### Calculated density and effective electron mass of crystals of four elements

Listed below are 9 crystals of four elements, each with its density and effective electron mass as calculated with PBEsol in VASP.

| crystal | structure | density (g/cm³) | electron mass (mₑ) |
|---|---|---|---|
| LuScAl2O6 | Fm-3m | 6.4 | 0.64 |
| Li6SbAsO8 | P2 | 4.3 | 0.60 |
| CsK3Ag4O4 | Imm2 | 4.5 | 0.54 |
| YSc4In2N7 | R3m | 5.9 | 0.47 |
| NaLaSn2O6 | Imm2 | 6.4 | 0.41 |
| Li3TaNb2O9 | Cmmm | 4.8 | 0.40 |
| MgCd2HgS4 | P1 | 4.9 | 0.14 |
| Al3Ga2InAs6 | P1 | 4.6 | 0.06 |
| AlIn2As2P | I-4m2 | 4.8 | 0.05 |

Splitting the table, the 3 crystals that contain arsenic average 4.6 g/cm³ in density, and the rest 5.5 g/cm³. In this table the density and the effective electron mass show no clear relation.